## Work function and density of states near the Fermi level of films that contain cobalt

The work function and density of states near the Fermi level were calculated for 18 films that contain cobalt. The method is PBE. The program is SIESTA 5.4.2. The crystal structures were relaxed beforehand with a different method, PBEsol.

```
crystal               crystal structure                    film  work function (eV)  DOS within 0.2 eV of the Fermi level (states/eV per atom)
FeCoB(010)                         Ima2                   5.0 Å               3.369                                                       0.86
ScCoSi(010)                        Pnma                   7.9 Å               3.791                                                       0.89
CoAgIr(100)                        Imm2                   4.0 Å               3.835                                                       1.57
Al3Co2(100)                        C2/m                  11.1 Å               3.866                                                       0.59
CoRh(11-20)                     WC type                   5.2 Å               4.236                                                       1.31
Ta2CoMo(110)                    Heusler                   8.8 Å               4.271                                                       0.85
TiCoCu2(110)                       P4mm                   8.6 Å               4.344                                                       0.51
CoCu3(001)                         C2/c                   5.3 Å               4.386                                                       0.89
AlFeCo2(110)                    Heusler                   4.0 Å               4.502                                                       1.03
MnCoNiPd(110)                      Pmm2                   8.5 Å               4.503                                                       0.90
FeCo2Ge(110)                    Heusler                   6.0 Å               4.540                                                       0.72
CoNiIrSi6(100)                     I4mm                   7.7 Å               4.739                                                       0.31
Co3Ni5Ru2Si20(11-20)                  –  9 Å, Ru at the surface               4.750                                                       0.38
CoSe(10-10)                   NiAs type                   6.2 Å               4.752                                                       1.03
Co3Ni5Pt2Si20(11-20)                  –  9 Å, Pt at the surface               4.758                                                       0.27
FeCo2Pt(110)                       Pmmm                   8.4 Å               4.825                                                       0.95
Co2NiPd(110)                       Pmmm                   6.2 Å               4.880                                                       1.16
CoNiPt(100)                      P4/nmm                   5.3 Å               4.989                                                       1.40
```

The density of states near the Fermi level is highest for CoAgIr(100) (1.57 states/eV per atom) and lowest for Co3Ni5Pt2Si20(11-20) (0.27 states/eV per atom). The density of states near the Fermi level and the work function show no clear relation in this table. Mean density of states near the Fermi level of the 4 crystals that contain silicon: 0.46 states/eV per atom. Mean density of states near the Fermi level of the others: 0.98 states/eV per atom.